# Calculated minimum direct gap and electron affinity of films that contain phosphorus

The table below lists the calculated minimum direct gap and electron affinity of 13 films that contain phosphorus, obtained with PW91 in GPAW. Structural relaxation was not part of these runs: it had been done before with PBE.

```
crystal            crystal structure                    film  minimum direct gap (eV)  electron affinity (eV)
AlIn2AsP2(11-20)                P3m1                   4.2 Å                      2.1                     3.5
Ga5AsP4(100)                    Imm2                   3.9 Å                      1.9                     3.7
GaAlP2(11-20)                   P3m1                   9.7 Å                      1.9                     3.8
Si15P2N18(0001)                    –   7 Å, P at the surface                      1.7                     4.4
GaIn2As2P(100)                  Imm2                   4.2 Å                      1.7                     3.7
Al3Ga2As2P3(100)                Imm2                   7.9 Å                      1.3                     4.2
Ga2AsP(110)                   Pmc2_1                  10.3 Å                      1.3                     3.9
Ga2PN(11-20)                    P3m1                   5.3 Å                      1.2                     4.5
ZnSiP2(110)                    I-42d                  13.4 Å                      1.1                     4.7
In2AsP(11-20)                    R3m                   8.6 Å                      1.0                     4.1
Ga5InAs3P3(10-10)               P31m                  18.1 Å                      0.9                     4.1
In2SbP(110)                        –  8 Å, Sb at the surface                      0.6                     3.7
K4ZnP2(11-20)                   R-3m                  14.2 Å                      0.5                     2.3
```

At the top of the range stands AlIn2AsP2(11-20), with a minimum direct gap of 2.1 eV. At the bottom stands K4ZnP2(11-20), with 0.5 eV. Within this table, electron affinity and minimum direct gap show no clear relation. The 3 crystals that contain aluminium have a mean minimum direct gap of 1.8 eV. The others average 1.2 eV.